Mean nearest-neighbour distance and surface energy for a set of films that contain hafnium

For 7 films that contain hafnium, the mean nearest-neighbour distance and surface energy were calculated with PET-MAD-S 1.6. The calculations were run in UPET 0.3.1, and the results are collected in the table below.

| crystal | crystal structure | film | mean nearest-neighbour distance (Å) | surface energy (J/m²) |
|---|---|---|---|---|
| ZrHfC2(11-20) | R-3m | 4.9 Å | 2.2725 | 3.72 |
| HfRu(110) | CsCl type | 4.5 Å | 2.6230 | 2.45 |
| HfTiSi2(010) | P2_1/m | 5.5 Å | 2.4857 | 2.02 |
| HfNbAl6(010) | C2/m | 7.8 Å | 2.6706 | 1.98 |
| HfO2(100) | Pca2_1 | 7.8 Å | 1.9955 | 1.49 |
| Li2HfF6(10-10) | P-31m | 4.3 Å | 1.9310 | 0.40 |
| HfMoO5(100) | Pmn2_1 | 7.7 Å | 1.8530 | 0.35 |

The mean nearest-neighbour distance ranges from 1.8530 Å for HfMoO5(100) to 2.6706 Å for HfNbAl6(010). A higher surface energy usually goes together with a larger mean nearest-neighbour distance in this table. The tendency does not hold for ZrHfC2(11-20) and HfNbAl6(010). Of the two, ZrHfC2(11-20) has the higher surface energy, at 3.72 J/m² compared with 1.98 J/m². Its mean nearest-neighbour distance, however, is smaller: 2.2725 Å compared with 2.6706 Å.